### In-plane Young's modulus and electron affinity of sheets that contain tin

Each row is one of 9 sheets that contain tin. The columns give the in-plane Young's modulus and electron affinity. These were calculated in VASP with PBEsol.

| crystal | in-plane Young's modulus (N/m) | electron affinity (eV) |
|---|---|---|
| GeSnC2 | 117.16 | 2.99 |
| SnC | 98.84 | 3.49 |
| SnBi2Te4 | 68.72 | 4.39 |
| PtSnSe4 | 66.96 | 4.64 |
| HfSnS4 | 64.44 | 6.26 |
| GeSnPI | 62.72 | 4.12 |
| SnTe | 51.16 | 3.40 |
| GeSnSe2 | 38.17 | 3.41 |
| HgSnSe2 | 25.81 | 4.22 |

The electron affinity and the in-plane Young's modulus show no clear relation in this table. The electron affinity ranges from 2.99 eV for GeSnC2 to 6.26 eV for HfSnS4.